For 6 crystals of two elements, the entropy at 298 K, elastic constant C11, effective hole mass and shear modulus given here were calculated with PBEsol, using Quantum ESPRESSO.

| crystal | entropy at 298 K (J/(K·mol of atoms)) | C11 (GPa) | hole mass (mₑ) | shear modulus (GPa) |
|---|---|---|---|---|
| HgF2 (fluorite) | 34.48 | 151.6 | 2.32 | 13.8 |
| Na3Sb (P6_3/mmc) | 42.73 | 43.0 | 0.19 | 12.7 |
| SiGe (P-3m1) | 25.96 | 159.3 | 0.18 | 53.0 |
| LiBr (rock salt) | 36.01 | 52.6 | 1.01 | 19.0 |
| ZnTe (wurtzite) | 40.96 | 85.8 | 0.23 | 23.6 |
| ZnO (zinc blende) | 22.63 | 171.9 | 0.35 | 38.7 |

The shear modulus is highest for SiGe and lowest for Na3Sb, with values of 53.0 GPa and 12.7 GPa. In general, the shear modulus tends to be higher where the elastic constant C11 is higher, though not in every case. HgF2 goes against this trend. Its elastic constant C11 is higher than that of LiBr, 151.6 GPa against 52.6 GPa. Yet its shear modulus is lower, 13.8 GPa against 19.0 GPa.